Calculated minimum direct gaps of crystals of space group Pmm2

The minimum direct gaps of 9 crystals of space group Pmm2 were computed with r2SCAN+D3(BJ) in GPAW. The table collects the results. The mean atomic mass needs no calculation. It follows from the formula.

| crystal | minimum direct gap (eV) | mean atomic mass (u) |
|---|---|---|
| Ca3AsP | 1.738 | 45 |
| Ca3SbP | 0.784 | 55 |
| ZnSn3O4 | 1.896 | 61 |
| AlB7P8 | 0.796 | 22 |
| ZnSn5O6 | 1.609 | 63 |
| WMo3Se2S6 | 1.388 | 68 |
| AlInAsP | 1.652 | 62 |
| Ca3BiP | 0.297 | 72 |
| W2SeS3 | 1.409 | 90 |

ZnSn3O4 has the largest minimum direct gap, at 1.896 eV, and Ca3BiP the smallest, at 0.297 eV. Across the table, the mean atomic mass does not predict the minimum direct gap in any clear way. For the 5 crystals that contain phosphorus, the mean minimum direct gap is 1.053 eV, against 1.575 eV for the rest. Replacing one element by the next in its group lowers the minimum direct gap each time: Ca3AsP 1.738 eV, Ca3SbP 0.784 eV, Ca3BiP 0.297 eV.